Below you'll find band gaps for 10 crystals that contain selenium. These are calculated values. I used VASP 6.6.1 with N12. Before these runs, the structures were relaxed with a different method, r2SCAN. The mean atomic mass column comes straight from the formula, not from the calculations.

| crystal | structure | band gap (eV) | mean atomic mass (u) |
|---|---|---|---|
| AlPSe2S2 | C2 | 1.83 | 47 |
| ScPSe2S2 | C2 | 1.00 | 50 |
| GaPSe2S2 | C2 | 1.94 | 54 |
| InPSe2S2 | C2 | 1.90 | 61 |
| Cu2HgGeSeS3 | Cm | 0.20 | 72 |
| Cu4Hg2GePbSe2S6 | Cm | 0.00 | 80 |
| InCuSe2 | P-4m2 | 0.00 | 84 |
| InCuSe2 | Ima2 | 0.00 | 84 |
| Cu2HgPbSeS3 | Cm | 0.00 | 89 |
| CuAgHgGeSe4 | Ama2 | 0.00 | 95 |

There is a rough inverse trend. A larger band gap mostly comes with a lower mean atomic mass. The trend breaks for GaPSe2S2 and AlPSe2S2. Their band gaps are 1.94 eV and 1.83 eV, their mean atomic masses 54 u and 47 u. So GaPSe2S2 has the larger band gap but a higher mean atomic mass. The mean band gap is 1.67 eV for the 4 crystals that contain phosphorus. For all others it is 0.03 eV. Look at AlPSe2S2 1.83 eV, GaPSe2S2 1.94 eV, InPSe2S2 1.90 eV. One element goes down its group, but the band gap doesn't move in one direction.